Shear modulus, maximum zone-centre phonon frequency without LO shift, elastic constant C12 and density of crystals of space group F-43m that contain molybdenum, computed values

All shear modulus, maximum zone-centre phonon frequency without LO shift, elastic constant C12 and density values for the 12 crystals of space group F-43m that contain molybdenum below were calculated in UPET at the PET-OMat-S level.

| crystal | shear modulus (GPa) | max. phonon at Γ, no LO shift (cm⁻¹) | C12 (GPa) | density (g/cm³) |
|---|---|---|---|---|
| TiCo4Mo | 107.10 | 377.37 | 137.22 | 8.707 |
| TaW2Mo | 105.42 | 221.19 | 179.48 | 16.245 |
| TiIrWMo | 100.29 | 237.92 | 176.38 | 13.972 |
| TiNiWMo | 61.38 | 247.55 | 172.38 | 10.897 |
| ScTaMo4 | 57.82 | 350.78 | 164.14 | 9.586 |
| TiCu4Mo | 54.98 | 355.83 | 109.59 | 8.269 |
| LuNbMo4 | 51.04 | 327.71 | 155.51 | 9.936 |
| TiAlWMo | 49.60 | 329.11 | 177.65 | 9.383 |
| TiNbAlMo | 39.19 | 318.68 | 145.30 | 6.617 |
| CoCuAgMo | 34.68 | 213.81 | 101.19 | 9.829 |
| InMo4Se8 | 32.40 | 312.50 | 49.96 | 6.637 |
| FeMo4S8 | 25.13 | 429.90 | 75.82 | 4.934 |

In general, a higher density goes along with a higher elastic constant C12 in this set. The tendency does not hold for every pair. LuNbMo4 has the higher density (9.936 g/cm³ against 9.383 g/cm³ for TiAlWMo), yet its elastic constant C12 of 155.51 GPa is lower than that of TiAlWMo, at 177.65 GPa. The 4 crystals that contain tungsten have a mean density of 12.624 g/cm³, while the remaining ones average 8.064 g/cm³. Similar densities, 6.617 g/cm³ for TiNbAlMo and 6.637 g/cm³ for InMo4Se8, go here with distinctly different elastic constants C12, 145.30 GPa and 49.96 GPa.